**Notes on crystals of space group Pnma: density and band gap**

The table lists 9 crystals of space group Pnma with their density and band gap. All values were calculated with rVV10 in VASP 6.6.1.

\begin{tabular}{lrr}
\hline
crystal & density (g/cm³) & band gap (eV) \\
\hline
WTe2 & 8.922 & 0.00 \\
WS2 & 7.186 & 0.00 \\
WSe2 & 8.534 & 0.00 \\
RuGe & 9.316 & 0.00 \\
GeSe & 5.038 & 0.83 \\
NiGe & 7.719 & 0.00 \\
CoNiSi & 7.352 & 0.00 \\
PtSi & 11.631 & 0.00 \\
H4CN2O & 1.573 & 4.95 \\
\hline
\end{tabular}

An inverse trend is visible. Crystals with a larger band gap mostly show a lower density.